Here you will find 11 films with (010) faces that contain germanium with their surface energy and mean nearest-neighbour distance, each value calculated using MACE-MPA-0 as implemented in MACE.

```
crystal          crystal structure    film  surface energy (J/m²)  mean nearest-neighbour distance (Å)
W3SiGe5(010)                  Fmm2   7.1 Å                  1.238                               2.6401
WSiGe(010)                    Pmmn  12.1 Å                  1.658                               2.6025
W3Si4Ge2(010)                 C2/m   9.2 Å                  1.681                               2.5690
Cu2GeTe3(010)                 Imm2  12.6 Å                  0.225                               2.5648
TaW2Si4Ge2(010)                 Cm   4.6 Å                  1.542                               2.5620
PdPtSiGe(010)               Pmc2_1  18.5 Å                  1.530                               2.4338
NiPtGe2(010)                Pmc2_1  17.9 Å                  1.343                               2.4265
CoNiSiGe(010)               Pmc2_1  17.7 Å                  1.972                               2.2929
Ni2SiGe(010)                P2_1/m   5.1 Å                  1.572                               2.2871
MgGeN2(010)                 Pna2_1  10.0 Å                  1.808                               1.8962
TiGeO4(010)                   Cmmm   6.5 Å                  0.579                               1.8581
```

- At 1.972 J/m², CoNiSiGe(010) tops the table in surface energy, while Cu2GeTe3(010) sits at the bottom with 0.225 J/m².
- The surface energy does not appear to depend in any clear way on the mean nearest-neighbour distance for these crystals.
- Among these crystals, 7 contain silicon. Their mean surface energy is 1.599 J/m², while the rest have a mean surface energy of 0.989 J/m².